Films that contain nitrogen, calculated band gap and ionisation energy

Calculated values (PBEsol, GPAW 26.7.0) of the band gap and ionisation energy are listed for 11 films that contain nitrogen. The crystal structures were relaxed beforehand with PBE.

| crystal | crystal structure | film | band gap (eV) | ionisation energy (eV) |
|---|---|---|---|---|
| Ge2N2O(010) | Cmc2_1 | 11.7 Å | 1.66 | 6.550 |
| Al2Ga2AsN3(010) | Cm | 5.1 Å | 1.12 | 5.269 |
| InN(10-10) | wurtzite | 12.4 Å | 0.28 | 5.265 |
| GaInN2(100) | Pmn2_1 | 6.8 Å | 0.89 | 5.596 |
| AlN(11-20) | wurtzite | 9.4 Å | 2.94 | 5.888 |
| LiSi2N3(110) | Cmc2_1 | 4.6 Å | 3.25 | 5.236 |
| YN(110) | rock salt | 3.5 Å | 0.90 | 2.784 |
| AlGaPN(11-20) | R3m | 5.3 Å | 0.62 | 5.308 |
| ScGa3N4(10-10) | – | 11 Å, Sc at the surface | 1.39 | 3.598 |
| Y2Si3N4O3(100) | P-42_1m | 7.6 Å | 1.44 | 4.407 |
| Sc2InN3(10-10) | P-3m1 | 11.3 Å | 0.35 | 3.788 |

The band gap does not follow the ionisation energy in any clear way. Ionisation energy: maximum 6.550 eV (Ge2N2O(010)), minimum 2.784 eV (YN(110)). LiSi2N3(110) and AlGaPN(11-20): ionisation energy 5.236 eV and 5.308 eV, band gap 3.25 eV and 0.62 eV. Almost equal in the one, clearly apart in the other.